**Computed maximum shift of a host atom, outward shift of the neighbours and density of states near the Fermi level of point defects in crystals that contain carbon**

Each row is one of 9 point defects in crystals that contain carbon. The columns hold the maximum shift of a host atom, outward shift of the neighbours and density of states near the Fermi level. We calculated them in VASP with PBEsol.

| crystal | crystal structure | defect | max. shift of a host atom (Å) | mean outward shift of neighbours (Å) | DOS within 0.4 eV of the Fermi level (states/eV per atom) |
|---|---|---|---|---|---|
| HfTi2CN2 | P3m1 | Ti vacancy (next to 6 N), +2.4% biaxial strain in the (0001) plane, cell of 23 atoms | 0.105 | 0.103 | 0.23 |
| BaPd2TeC | P4mm | C vacancy, cell of 29 atoms | 0.336 | 0.062 | 0.44 |
| Hf2Ti2CN3 | R3m | Ti vacancy (next to 3 C and 3 N), cell of 31 atoms | 0.105 | 0.080 | 0.30 |
| Zr3CN2 | I4/mmm | N vacancy, cell of 29 atoms | 0.095 | 0.081 | 0.26 |
| TaMoCN | P3m1 | C-on-N antisite (next to 6 Ta), cell of 32 atoms | 0.014 | -0.002 | 0.35 |
| Si2GeSnC2 | P3m1 | Sn-on-Ge antisite, cell of 24 atoms | 0.155 | 0.133 | 0.18 |
| HfTiCN | R3m | N-on-C antisite, cell of 28 atoms | 0.024 | 0.012 | 0.30 |
| TiTaNb2C2 | P3m1 | Nb-on-Ta antisite, cell of 24 atoms | 0.006 | 0.006 | 0.60 |
| SiGeC | P3m1 | Si-on-C antisite (next to 1 Ge and 3 Si), cell of 24 atoms | 0.262 | 0.243 | 0.19 |

- The Nb-on-Ta antisite in TiTaNb2C2 has the highest density of states near the Fermi level in the table, at 0.60 states/eV per atom. The Sn-on-Ge antisite in Si2GeSnC2 has the lowest density of states near the Fermi level, at 0.18 states/eV per atom.
- Crystals with a larger outward shift of the neighbours tend to have a lower density of states near the Fermi level.
- The tendency does not always hold. For the C vacancy in BaPd2TeC the outward shift of the neighbours is 0.062 Å, for the C-on-N antisite in TaMoCN it is -0.002 Å. The density of states near the Fermi level of the C vacancy in BaPd2TeC is 0.44 states/eV per atom, which is higher than the 0.35 states/eV per atom of the C-on-N antisite in TaMoCN.